Listed below are distance to the site's neighbours and change in volume per atom of 12 ruthenium-doped crystals. Every value was calculated with PBEsol using the unnamed code.

| crystal | crystal structure | defect | mean distance to neighbours (Å) | change in volume (%) |
|---|---|---|---|---|
| HfN | rock salt | Ru-doped, cell of 32 atoms | 2.236 | −0.80 |
| CdTe | zinc blende | Ru-doped, cell of 32 atoms | 2.569 | −1.58 |
| InN | wurtzite | Ru-doped, cell of 48 atoms | 1.944 | −0.48 |
| VIr3 | Cu3Au type | Ru-doped, cell of 32 atoms | 2.672 | −0.13 |
| Al6Sb3AsP2 | Pmm2 | Ru-doped, cell of 48 atoms | 2.525 | −0.53 |
| Ag | fcc | Ru-doped, cell of 27 atoms | 2.835 | −0.82 |
| Fe | bcc | Ru-doped, cell of 32 atoms | 2.457 | 1.35 |
| FePd3 | Cu3Au type | Ru-doped, cell of 32 atoms | 2.721 | 0.54 |
| Co3PdSi4 | R3 | Ru-doped, cell of 32 atoms | 2.619 | 1.25 |
| GaP | zinc blende | Ru-doped, cell of 54 atoms | 2.255 | −0.43 |
| Co3NiSi8 | Cmmm | Ru-doped, cell of 24 atoms | 2.395 | 2.39 |
| VIr | P4/mmm | Ru-doped, cell of 32 atoms | 2.671 | −0.11 |

Across the table, the distance to the site's neighbours and the change in volume per atom vary without a clear connection. The change in volume per atom is largest for Ru-doped Co3NiSi8 (2.39 %) and smallest for Ru-doped CdTe (−1.58 %).